# Crystals that contain rubidium: maximum atomic spin moment and band gap

So what we're looking at is maximum atomic spin moment and band gap for 11 crystals that contain rubidium, all calculated with PBEsol in VASP.

```
crystal                    max. spin moment of an atom (μB)  band gap (eV)
RbMnH3 (cubic perovskite)                              4.09          1.150
RbCuCl3 (P6_3/mmc)                                     0.50          0.000
Rb2OsBr6 (Fm-3m)                                       1.40          0.000
Rb3CeF6 (Fm-3m)                                        0.91          0.000
CsRbKCrF6 (F-43m)                                      2.79          2.348
Rb2LiMoF6 (Fm-3m)                                      2.50          1.832
Rb2KFeF6 (Fm-3m)                                       4.15          1.443
Rb2MnTe2 (Ibam)                                        4.17          0.766
RbCrCuN2 (P-4m2)                                       1.95          0.000
Rb2HgMoF6 (Fm-3m)                                      1.67          0.000
RbVBr3 (P6_3/mmc)                                      2.59          0.159
```

- A crystal with a larger maximum atomic spin moment here usually also has a larger band gap, though it isn't a strict rule.
- Against the trend, Rb2MnTe2 has a larger maximum atomic spin moment than CsRbKCrF6, 4.17 μB against 2.79 μB, and a band gap that is smaller, 0.766 eV against 2.348 eV.
- There is another exception in RbMnH3 and Rb2LiMoF6. Of the two, RbMnH3 has the larger maximum atomic spin moment, 4.09 μB against 2.50 μB, yet its band gap is smaller than that of Rb2LiMoF6: 1.150 eV compared with 1.832 eV.
- Take the 5 crystals that contain fluorine. Their mean band gap is 1.125 eV. For the remaining crystals it's 0.346 eV.

With PBEsol, the calculated band gaps usually come out smaller than the measured values.